I calculated the ionisation energy, electron affinity and band gap of 14 films that contain oxygen with revPBE, using SIESTA 5.4.2, and collected the results in the following table. All crystals had first been relaxed with PBE, and these structures were then used for the calculations.

| crystal | crystal structure | film | ionisation energy (eV) | electron affinity (eV) | band gap (eV) |
|---|---|---|---|---|---|
| NiWO4(001) | P2/c | 7.4 Å | 6.9 | 6.37 | 0.6 |
| YVO4(001) | I4_1/a | 8.5 Å | 7.0 | 4.35 | 2.7 |
| Cs2CuAgO2(010) | C2/m | 11.8 Å | 2.0 | 0.79 | 1.2 |
| Al2O3(0001) | R-3c | 8.8 Å | 6.5 | 1.68 | 4.8 |
| La2O3(0001) | P-3m1 | 6.2 Å | 5.3 | 1.22 | 4.1 |
| ZrHfO4(100) | I-4m2 | 6.0 Å | 6.2 | 2.62 | 3.6 |
| TaBiO4(110) | I4_1/amd | 10.6 Å | 7.1 | 4.14 | 3.0 |
| NaBiO2(001) | C2/c | 7.2 Å | 4.1 | 2.71 | 1.4 |
| HfO2(010) | P2_1/c | 7.8 Å | 3.4 | 1.17 | 2.3 |
| LiAlO2(11-20) | R-3m | 4.2 Å | 5.1 | 2.56 | 2.6 |
| SrZrTiPbO6(100) | I-4 | 5.7 Å | 4.6 | 1.31 | 3.3 |
| Ga2O3(0001) | R-3c | 6.8 Å | 6.9 | 3.97 | 3.0 |
| ZnSiO3(100) | C2/m | 14.9 Å | 6.1 | 4.58 | 1.6 |
| Ta2O5(010) | Pmmn | 6.6 Å | 5.3 | 3.49 | 1.8 |

I found that a larger electron affinity usually went together with a higher ionisation energy. This did not hold for NaBiO2(001) and La2O3(0001). The electron affinity of NaBiO2(001) was larger, 2.71 eV against 1.22 eV, yet its ionisation energy was lower, 4.1 eV against 5.3 eV. A second departure from the tendency appeared for Ta2O5(010) against Al2O3(0001). The larger electron affinity belonged to Ta2O5(010) (3.49 eV, compared with 1.68 eV for Al2O3(0001)), but the ionisation energy we calculated for Ta2O5(010) (5.3 eV) is lower than that for Al2O3(0001) (6.5 eV). Of all the crystals in the table, TaBiO4(110) had the highest ionisation energy (7.1 eV), and Cs2CuAgO2(010) had the lowest ionisation energy (2.0 eV).